Calculated mean nearest-neighbour distance and density of crystals of two elements

We calculated the mean nearest-neighbour distance and density of 8 crystals of two elements with bond-order in LAMMPS 22 Jul 2025. The table collects the results. The mean atomic mass follows from the formula and is not a calculated result.

\begin{tabular}{lrrr}
\hline
crystal & mean atomic mass (u) & mean nearest-neighbour distance (Å) & density (g/cm³) \\
\hline
CdTe (zinc blende) & 120 & 2.808 & 5.85 \\
CdTe (wurtzite) & 120 & 2.808 & 5.85 \\
CdTe (P3\_121) & 120 & 2.849 & 6.54 \\
ZnTe (P6\_3mc) & 96 & 2.611 & 5.85 \\
ZnTe (wurtzite) & 96 & 2.611 & 5.85 \\
CdSe (wurtzite) & 96 & 2.617 & 5.75 \\
GaAs (Pa-3) & 72 & 2.408 & 5.82 \\
GaAs (zinc blende) & 72 & 2.453 & 5.29 \\
\hline
\end{tabular}

Among these crystals, CdTe (P3_121) has the largest mean nearest-neighbour distance, at 2.849 Å, and GaAs (Pa-3) the smallest mean nearest-neighbour distance, at 2.408 Å. In general, the mean nearest-neighbour distance is larger for crystals whose mean atomic mass is higher.